## Crystals that contain copper: longitudinal speed of sound, formation energy and elastic constant C12

For 6 crystals that contain copper, the table gives the longitudinal speed of sound, formation energy and elastic constant C12 as calculated with vdW-DF-cx. The calculations were run in SIESTA.

| crystal | longitudinal speed of sound (km/s) | formation energy (eV/atom) | C12 (GPa) |
|---|---|---|---|
| Al3CuP2Te2 (P-4m2) | 5.238 | −0.39 | 34.5 |
| Al3CuP2Se2 (P-4m2) | 5.846 | −0.58 | 37.5 |
| Ba2CuO2F (R-3m) | 3.567 | −2.54 | 52.4 |
| LiLuCu2 (Heusler) | 3.473 | −0.03 | 70.5 |
| LuTlCu2 (Heusler) | 3.709 | −0.15 | 91.4 |
| CuIr (WC type) | 4.815 | 0.15 | 208.1 |

On the whole, the formation energy tends to be higher where the elastic constant C12 is higher. Compare Ba2CuO2F and Al3CuP2Te2: the elastic constant C12 is higher for Ba2CuO2F (52.4 GPa, against 34.5 GPa), but the formation energy is lower (−2.54 eV/atom, against −0.39 eV/atom). The elastic constant C12 ranges from 34.5 GPa for Al3CuP2Te2 to 208.1 GPa for CuIr.